**Calculated formation energy, maximum zone-centre phonon frequency without LO shift and mean nearest-neighbour distance of crystals of space group C2 that contain tin**

Listed: formation energy, maximum zone-centre phonon frequency without LO shift and mean nearest-neighbour distance of 8 crystals of space group C2 that contain tin, computed with PET-OMat-S in UPET.

| crystal | formation energy (eV/atom) | max. phonon at Γ, no LO shift (cm⁻¹) | mean nearest-neighbour distance (Å) |
|---|---|---|---|
| TiSn3Se2S6 | -0.543 | 324.54 | 2.54 |
| Si3GeSn2N8 | -0.428 | 874.36 | 1.80 |
| Zn2Sn2As3P | -0.188 | 304.87 | 2.48 |
| In2CoAuSn6 | -0.085 | 190.48 | 2.72 |
| Au9HgSn2 | -0.034 | 130.98 | 2.91 |
| CuAuSn4Pb4 | -0.012 | 143.41 | 2.85 |
| Sn9Pb | 0.040 | 121.15 | 3.08 |
| Ge7SnPb6 | 0.225 | 192.93 | 2.76 |

Ge7SnPb6 has the highest formation energy in the table, at 0.225 eV/atom. TiSn3Se2S6 has the lowest, at -0.543 eV/atom. A tendency is seen: as the formation energy rises, the mean nearest-neighbour distance mostly rises with it. Against this trend, the mean nearest-neighbour distance of Ge7SnPb6 (2.76 Å) is smaller than that of Au9HgSn2 (2.91 Å), even though the formation energy of Ge7SnPb6 (0.225 eV/atom) is higher than that of Au9HgSn2 (-0.034 eV/atom). The mean formation energy is 0.084 eV/atom for the 3 crystals that contain lead and -0.256 eV/atom for all others.